Change in volume per atom, density of states near the Fermi level and distance to the site's neighbours of selected molybdenum-doped crystals

Using PBEsol within Quantum ESPRESSO, we calculated the change in volume per atom, density of states near the Fermi level and distance to the site's neighbours of 12 molybdenum-doped crystals. The results are collected in the table.

| crystal | crystal structure | defect | change in volume (%) | DOS within 0.4 eV of the Fermi level (states/eV per atom) | mean distance to neighbours (Å) |
|---|---|---|---|---|---|
| TiNbAl6 | Cmmm | Mo-doped, cell of 32 atoms | -0.87 | 0.31 | 2.7904 |
| Nb3Al | Pm-3n | Mo-doped, cell of 32 atoms | -0.53 | 1.24 | 2.9610 |
| TiW2 | CdI2 type | Mo-doped, cell of 27 atoms | -0.15 | 0.81 | 2.7123 |
| W | bcc | Mo-doped, cell of 32 atoms | -0.06 | 0.47 | 2.7268 |
| TiB2 | P6/mmm | Mo-doped, cell of 24 atoms | 0.00 | 0.21 | 2.3700 |
| Re | hcp | Mo-doped, cell of 36 atoms | 0.18 | 0.85 | 2.7575 |
| Zr2TiN3 | P-3m1 | Mo-doped, cell of 24 atoms | 0.19 | 0.35 | 2.2075 |
| Ti2CN | R-3m | Mo-doped, cell of 28 atoms | 0.25 | 0.31 | 2.1495 |
| V | bcc | Mo-doped, cell of 32 atoms | 0.51 | 1.54 | 2.5764 |
| VAlC2 | P3m1 | Mo-doped, cell of 32 atoms | 0.81 | 0.34 | 2.0285 |
| AlNi | CsCl type | Mo-doped, cell of 32 atoms | 1.08 | 0.56 | 2.4924 |
| CrN | rock salt | Mo-doped, cell of 32 atoms | 1.11 | 0.84 | 2.0991 |

Among the crystals considered, Mo-doped Nb3Al has the largest distance to the site's neighbours (2.9610 Å), while Mo-doped VAlC2 has the smallest (2.0285 Å). The distance to the site's neighbours generally runs counter to the change in volume per atom, being smaller in crystals whose change in volume per atom is larger. This tendency is not without exceptions. Although Mo-doped AlNi has the larger change in volume per atom (1.08 % against 0.25 % for Mo-doped Ti2CN), its distance to the site's neighbours of 2.4924 Å is larger than that of Mo-doped Ti2CN, 2.1495 Å. For the 3 entries that contain nitrogen, the mean distance to the site's neighbours amounts to 2.1520 Å, as against 2.6017 Å for the rest.